Calculated formation energy, volume per atom and maximum atomic spin moment of 20 crystals of three elements. Method PBE, program VASP 6.6.1. Unlike the other columns, mean atomic mass follows directly from the formula.

```
crystal    structure  formation energy (eV/atom)  mean atomic mass (u)  volume per atom (Å³)  max. spin moment of an atom (μB)
Mn2CoSn        F-43m                        0.12                    72                  14.4                              3.14
Mn2Co3Ni3       P4mm                       -0.01                    58                  11.2                              2.93
Al4In6Co3   P6_3/mmc                       -0.01                    75                  17.6                              0.00
Lu2Mn21C6      Fm-3m                       -0.02                    54                  10.3                              1.95
Mn2Mo4C        Fd-3m                       -0.02                    72                  13.1                              1.41
Y2CrB2      P4_2/mnm                       -0.04                    50                  17.0                              0.15
TaNb2Fe9      P6_3mc                       -0.12                    72                  12.8                              2.64
BaV2C2          P4mm                       -0.12                    53                  18.1                              0.27
Mn3InN         Pm-3m                       -0.13                    59                  11.7                              1.23
VCo2Pd          R-3m                       -0.14                    69                  12.3                              0.89
TaNb2Ni3        Pmma                       -0.16                    90                  14.4                              0.00
SrFe2Si9        C2/c                       -0.18                    38                  16.2                              0.00
La8Co3Rh2      Pm-3m                       -0.19                   115                  26.9                              0.00
LaNi5Sn     P6_3/mmc                       -0.34                    79                  15.0                              0.01
ScHfCo2       P4/mmm                       -0.41                    85                  15.6                              0.84
ZrNi4As2    P4_2/mnm                       -0.55                    68                  13.4                              0.00
Nb4Fe4Si7     I4/mmm                       -0.61                    53                  13.3                              0.64
Sc4Co4Ge7     I4/mmm                       -0.62                    62                  15.3                              0.00
Ca4Ni5As5       Cmcm                       -0.74                    59                  18.3                              0.01
HfVO4          I-4m2                       -2.89                    49                  12.6                              1.03
```

Maximum atomic spin moment tends to fall as volume per atom rises in this table. An exception is Mn2CoSn: its volume per atom is larger than that of VCo2Pd (14.4 Å³ against 12.3 Å³), yet its maximum atomic spin moment is larger (3.14 μB against 0.89 μB). BaV2C2 and TaNb2Ni3 are a further exception: BaV2C2 has the larger volume per atom (18.1 Å³ against 14.4 Å³), yet its maximum atomic spin moment is larger (0.27 μB against 0.00 μB). For TaNb2Fe9 and HfVO4, volume per atom is nearly equal at 12.8 Å³ and 12.6 Å³, yet maximum atomic spin moment is 2.64 μB and 1.03 μB.